The table lists the maximum zone-centre phonon frequency without LO shift, Poisson's ratio and bulk modulus of 10 crystals of space group C2/m, calculated with PET-OMAD-S+D3(BJ) in UPET. Not every crystal listed here is known to be possible to make, and some exist only as calculations.

| crystal | max. phonon at Γ, no LO shift (cm⁻¹) | Poisson's ratio | bulk modulus (GPa) |
|---|---|---|---|
| Sb4Te3Se3 | 183.98 | 0.31 | 48.28 |
| YSc2InN4 | 611.39 | 0.24 | 191.03 |
| Sc5AlN6 | 715.89 | 0.19 | 219.72 |
| Mg2CdCl6 | 352.22 | 0.27 | 24.91 |
| CaMg2Cl6 | 348.62 | 0.27 | 24.38 |
| Bi4Te3S3 | 237.60 | 0.27 | 41.94 |
| Sc3Ga2N5 | 682.06 | 0.24 | 219.26 |
| Zn3Bi2S2Cl8 | 405.60 | 0.32 | 39.25 |
| BiSbTeSe2 | 178.18 | 0.29 | 47.26 |
| Sc2AlInN4 | 665.66 | 0.23 | 206.82 |

Crystals with a higher Poisson's ratio mostly have a lower maximum zone-centre phonon frequency without LO shift. An exception appears with Zn3Bi2S2Cl8, whose Poisson's ratio of 0.32 exceeds that of Bi4Te3S3 (0.27). Its maximum zone-centre phonon frequency without LO shift, 405.60 cm⁻¹, is nevertheless higher than that of Bi4Te3S3, 237.60 cm⁻¹. The highest Poisson's ratio in the table belongs to Zn3Bi2S2Cl8 (0.32), the lowest to Sc5AlN6 (0.19).